### Volume per atom and net spin moment per atom of crystals that contain manganese

VASP was used with PBEsol for all entries. The table holds volume per atom and net spin moment per atom. It covers 11 crystals that contain manganese.

```
crystal     structure  volume per atom (Å³)  net moment per atom (μB)
Mn5ZnO8         F-43m                  9.73                      0.24
MnFeNi3Pt3       Pmm2                 12.72                      1.21
Gd2MnFeSi2      P-4m2                 17.65                      2.76
Mn12AlGa3       Im-3m                 11.52                      1.09
Mn2TeO           R-3m                 15.05                      0.00
MnCoNi5Pd      P4/mmm                 11.26                      1.10
MnAl2Fe        P4/mmm                 12.04                      0.62
MnO2             Pnnm                  9.03                      0.00
YbMn2BiSb        P3m1                 24.52                      0.00
Mn2SO          P2_1/m                 13.17                      0.00
Mn3TeO6           R-3                 12.02                      1.50
```

Averages help here. The 3 crystals that contain iron reach a mean net spin moment per atom of 1.53 μB. The rest give a mean of 0.49 μB. The volume per atom and the net spin moment per atom show no clear relation in this table.